The unnamed code was used with r2SCAN to calculate the electronic permittivity and minimum optical phonon frequency of the 15 crystals that contain oxygen tabulated below.

| crystal | structure | electronic relative permittivity | min. optical phonon at Γ (cm⁻¹) |
|---|---|---|---|
| ThO2 | fluorite | 4.509 | 269.61 |
| Ga2O3 | R-3c | 4.005 | 157.77 |
| Sc2GaInO6 | R3 | 4.321 | 154.45 |
| NbInO4 | P2/c | 4.836 | 119.07 |
| HfZn2SnO6 | R3 | 4.304 | 115.72 |
| InHO2 | Pmn2_1 | 3.849 | 105.69 |
| MgZnO2 | Pmc2_1 | 3.389 | 99.40 |
| In2O3 | Ia-3 | 4.324 | 98.10 |
| SnO2 | C2/m | 3.782 | 93.17 |
| NbAlO4 | P-1 | 4.147 | 86.85 |
| Mg2GeSnO6 | C2/m | 3.734 | 80.21 |
| Si2GeSnO8 | P1 | 2.589 | 76.65 |
| Cs2O | R-3m | 4.043 | 50.70 |
| SiO2 | P2_1/c | 2.357 | 27.55 |
| NaHO | P2_1/m | 2.235 | -260.97 |

In most cases, the entries with a higher electronic permittivity are also those with a higher minimum optical phonon frequency. The trend does not hold for In2O3 and Ga2O3. Although In2O3 has the higher electronic permittivity of the two (4.324 versus 4.005), its minimum optical phonon frequency of 98.10 cm⁻¹ is lower than that of Ga2O3 (157.77 cm⁻¹). Of the crystals listed, NaHO has the lowest minimum optical phonon frequency (-260.97 cm⁻¹) and ThO2 the highest (269.61 cm⁻¹).

Imaginary phonon frequencies appear in the table with a minus sign. A structure with one or more of these is not stable in this form.